## A table of maximum atomic spin moments for crystals of space group Amm2

We calculated the maximum atomic spin moments of 12 crystals of space group Amm2 with PBE, using VASP 6.6.1, and collected the results in the table. All structures had first been relaxed with a separate method, PBEsol. The mean atomic mass column needs no calculation of the crystal. The formula fixes it.

```
crystal,max. spin moment of an atom (μB),mean atomic mass (u)
Ti5NiPb2B,0.38,80
Co2Pd4Si3,0.38,70
VMnC2,0.65,32
TaMnC2,0.91,65
Zr2VRu3Si3,0.92,69
NbMnC2,0.96,43
Co5PdSiGe2,1.03,64
Fe2SbAs,1.22,77
Fe2CoMo3B3,1.22,55
Co2CuAg3Sn2,1.27,93
FeCo2Mo3B3,1.33,55
Mn5FeSn2,1.65,71
```

Sorting by maximum atomic spin moment does not sort the crystals by mean atomic mass in any clear way, so the two seem unrelated in this table. Compare VMnC2 0.65 μB, NbMnC2 0.96 μB, TaMnC2 0.91 μB: one element moves down its group, yet the maximum atomic spin moment changes direction along the way. Mean maximum atomic spin moment: 1.35 μB for the 4 crystals that contain iron, 0.81 μB for all others.